Table of mean nearest-neighbour distance, formation energy, effective hole mass and minimum direct gap for crystals of space group P3m1

This entry records mean nearest-neighbour distance, formation energy, effective hole mass and minimum direct gap of 11 crystals of space group P3m1. The values were calculated with PBEsol, using VASP 6.6.1.

| crystal | mean nearest-neighbour distance (Å) | formation energy (eV/atom) | hole mass (mₑ) | minimum direct gap (eV) |
|---|---|---|---|---|
| La2YAlO6 | 2.21 | -3.145 | 3.944 | 2.9 |
| Mg2Zn3HgTe6 | 2.68 | -0.474 | 0.202 | 0.5 |
| YAlAs2 | 2.54 | -0.578 | 1.198 | 1.3 |
| MgZn5O6 | 1.97 | -1.693 | 0.578 | 0.9 |
| ScGaP2 | 2.42 | -0.606 | 0.317 | 1.4 |
| CuAsS2 | 2.31 | -0.170 | 0.307 | 0.8 |
| Si3GeO8 | 1.62 | -2.540 | 1.764 | 4.7 |
| La5AlO9 | 2.30 | -3.239 | 4.133 | 2.8 |
| TiSi4C5 | 1.90 | -0.188 | 0.748 | 1.5 |
| ZnBe3Se2S2 | 2.16 | -0.857 | 0.498 | 3.2 |
| MgZn5Te3Se3 | 2.52 | -0.553 | 0.282 | 0.6 |

A tendency showed between minimum direct gap and mean nearest-neighbour distance: as one rose, the other mostly fell. La5AlO9 and MgZn5O6 did not fit the tendency. La5AlO9 had the larger minimum direct gap, 2.8 eV against 0.9 eV, and still the larger mean nearest-neighbour distance, 2.30 Å against 1.97 Å.